The outward shift of the neighbours and maximum shift of a host atom given here for 10 nitrogen vacancies were calculated, with PBEsol as the method and VASP as the code.

| crystal | crystal structure | defect | mean outward shift of neighbours (Å) | max. shift of a host atom (Å) |
|---|---|---|---|---|
| CrMoN2 | P3m1 | N vacancy (site 4 of 4), cell of 31 atoms | 0.055 | 0.12 |
| Hf3CN2 | P-3m1 | N vacancy, cell of 23 atoms | 0.040 | 0.04 |
| ZrHfTiN3 | P3m1 | N vacancy (next to 3 Hf and 3 Zr), cell of 23 atoms | 0.028 | 0.03 |
| HfIN | – | N vacancy, sheet, cell of 23 atoms | 0.021 | 0.08 |
| Sc5InN6 | Cmmm | N vacancy (site 1 of 4), cell of 23 atoms | 0.020 | 0.17 |
| NbN | NiAs type | N vacancy, cell of 35 atoms | 0.009 | 0.04 |
| Ge3N4 | Fd-3m | N vacancy, cell of 27 atoms | 0.001 | 0.14 |
| AlGaAsN | P3m1 | N vacancy (next to 4 Al), cell of 31 atoms | -0.041 | 0.60 |
| LiRuN | P6_3mc | N vacancy, +1.6% biaxial strain in the (0001) plane, cell of 23 atoms | -0.060 | 0.22 |
| GaInAsN | P3m1 | N vacancy, cell of 35 atoms | -0.210 | 2.11 |

In most cases, the crystal with the larger maximum shift of a host atom has the smaller outward shift of the neighbours. Compare the N vacancy in CrMoN2 and the N vacancy in NbN: the N vacancy in CrMoN2 has a larger maximum shift of a host atom, 0.12 Å against 0.04 Å, and still its outward shift of the neighbours of 0.055 Å is larger than the 0.009 Å of the N vacancy in NbN. The outward shift of the neighbours ranges from -0.210 Å for the N vacancy in GaInAsN to 0.055 Å for the N vacancy in CrMoN2.